For 12 crystals that contain lithium, the table gives bulk modulus and maximum zone-centre phonon frequency without LO shift. The values come from PBEsol calculations that I run in SIESTA 5.4.2.

\begin{tabular}{lrrr}
\hline
crystal & structure & bulk modulus (GPa) & max. phonon at Γ, no LO shift (cm⁻¹) \\
\hline
LiCuPt & Imma & 123 & 350.12 \\
Li2AlRu & F-43m & 90 & 468.52 \\
LiAgO & P4/mmm & 86 & 568.52 \\
LiCuSi & P-62m & 86 & 449.41 \\
Li4NiHg2Sn & R3m & 66 & 406.74 \\
Li2AgGe & F-43m & 65 & 400.75 \\
Li2AlPTe & P4/mmm & 45 & 455.51 \\
LiIn3 & Cu3Au type & 40 & 257.86 \\
Li2InPTe & P4/mmm & 40 & 464.28 \\
LiBi & P4/mmm & 39 & 274.13 \\
NaLi3H4 & Pmmm & 34 & 1134.16 \\
Li7Mg & P-6m2 & 17 & 344.12 \\
\hline
\end{tabular}

Of all the crystals here, NaLi3H4 comes out with the highest maximum zone-centre phonon frequency without LO shift (1134.16 cm⁻¹), while LiIn3 has the lowest (257.86 cm⁻¹). In this table, the maximum zone-centre phonon frequency without LO shift does not follow the bulk modulus in any clear way. Whether all of these crystals can be made is not something these calculations show, and some exist only on paper.